The table covers 11 crystals that contain arsenic. Its columns give the density, formation energy and density of states near the Fermi level, as calculated with revPBE in SIESTA. Unlike the other values, the mean atomic mass follows directly from the formula.

| crystal | mean atomic mass (u) | density (g/cm³) | formation energy (eV/atom) | DOS within 0.2 eV of the Fermi level (states/eV per atom) |
|---|---|---|---|---|
| LaPd2As2 (I4/mmm) | 100 | 8.07 | -0.873 | 0.34 |
| BaPd2As2 (I4/mmm) | 100 | 7.35 | -0.785 | 0.46 |
| BaRu2As2 (I4/mmm) | 98 | 7.26 | -0.665 | 0.38 |
| Al3As2N (Imm2) | 41 | 3.63 | -0.576 | 0.02 |
| CsHg4As3 (P4/mmm) | 145 | 8.53 | -0.251 | 0.26 |
| NiAs (NiAs type) | 67 | 7.42 | -0.178 | 0.65 |
| NiAs2 (Pnnm) | 70 | 6.65 | -0.160 | 0.40 |
| GaIn2As2N (Imm2) | 77 | 5.47 | -0.052 | 0.10 |
| Ga2SbAsP2 (Imm2) | 66 | 4.21 | -0.037 | 0.39 |
| NiAs (rock salt) | 67 | 7.29 | 0.116 | 0.68 |
| NiAs (zinc blende) | 67 | 5.81 | 0.208 | 0.87 |

Crystals with a higher mean atomic mass mostly have a higher density as well. Compare BaRu2As2 and NiAs (NiAs type). The mean atomic mass is 98 u for BaRu2As2 and 67 u for NiAs (NiAs type). The density is 7.26 g/cm³ for BaRu2As2 and 7.42 g/cm³ for NiAs (NiAs type). So BaRu2As2 has the higher mean atomic mass but the lower density. The comparison of GaIn2As2N with NiAs (rock salt) also runs against the tendency. The mean atomic mass of GaIn2As2N is 77 u, and that of NiAs (rock salt) is 67 u. The density of GaIn2As2N, however, is lower, at 5.47 g/cm³ compared with 7.29 g/cm³. The density of GaIn2As2N is below that of NiAs (rock salt), even though GaIn2As2N has the heavier atoms. This follows from the volume per atom. For GaIn2As2N it is 23.44 Å³, and for NiAs (rock salt) it is 15.22 Å³. The larger volume more than makes up for the higher mass. The mean atomic mass of Ga2SbAsP2 and NiAs (rock salt) is nearly the same (66 u and 67 u). Their density values, 4.21 g/cm³ and 7.29 g/cm³, are clearly apart.

revPBE usually gives volumes slightly larger than measured ones. Its densities are therefore slightly too low.